## Table of substitution energy and maximum gap near the Fermi level for point defects in crystals that contain bromine

For 11 point defects in crystals that contain bromine, substitution energy and maximum gap near the Fermi level were calculated with PBEsol using VASP. The results are given below.

```
crystal	crystal structure	defect	substitution energy (eV)	max. gap near the Fermi level (eV)
LaBr3	P6_3/m	I-doped, cell of 24 atoms	0.662	3.0
CsCdBr3	P6_3/mmc	Al-doped, cell of 30 atoms	0.627	2.8
Cs2PtIBr3	Amm2	S-doped, cell of 28 atoms	1.535	1.0
SbSeBr	Pnma	I-doped, cell of 24 atoms	0.297	1.2
Rb2IBr	P4/mmm	S-doped, cell of 32 atoms	2.828	3.4
MoAsBr	–	Cl-doped, sheet, cell of 36 atoms	-0.556	0.7
Cs3Rb3IBr2Cl3	Cmm2	Te-doped, cell of 36 atoms	3.127	2.9
Ag2BrCl	R-3m	Pb-doped, cell of 28 atoms	0.071	1.0
Cs2IBr	I4/mmm	S-doped, −0.8% biaxial strain in the (001) plane, cell of 32 atoms	3.240	3.3
CsBrF4	Immm	Se-doped, cell of 24 atoms	-1.357	1.4
Li2BrCl	Imma	S-doped, cell of 32 atoms	2.801	4.3
```

In general, where the maximum gap near the Fermi level is larger, the substitution energy is higher too. Compare Se-doped CsBrF4 (maximum gap near the Fermi level 1.4 eV, substitution energy -1.357 eV) with S-doped Cs2PtIBr3 (maximum gap near the Fermi level 1.0 eV, substitution energy 1.535 eV). Here the crystal with the larger maximum gap near the Fermi level has the lower substitution energy. Maximum gap near the Fermi level ranges from 0.7 eV for Cl-doped MoAsBr to 4.3 eV for S-doped Li2BrCl. The energies listed are those of neutral defects, where atoms are exchanged with the pure elements.